Given below: Debye temperature and elastic constant C12 of 6 crystals of space group R-3m. All values were calculated with MACE-MPA-0, using MACE 0.3.16.

| crystal | elastic Debye temperature (K) | C12 (GPa) |
|---|---|---|
| LiAlO2 | 922 | 108.31 |
| Hf2V2WC5 | 605 | 190.46 |
| Ti3N2 | 573 | 90.95 |
| Y2AlGa2N5 | 484 | 129.69 |
| MgAg | 244 | 39.42 |
| LaYSb2 | 240 | 29.14 |

The elastic constant C12 is highest for Hf2V2WC5 (190.46 GPa) and lowest for LaYSb2 (29.14 GPa). Crystals with a higher elastic constant C12 mostly have a higher Debye temperature as well. Hf2V2WC5 and LiAlO2 go against this. Hf2V2WC5 has the higher elastic constant C12 (190.46 GPa against 108.31 GPa), yet its Debye temperature is lower: 605 K against 922 K.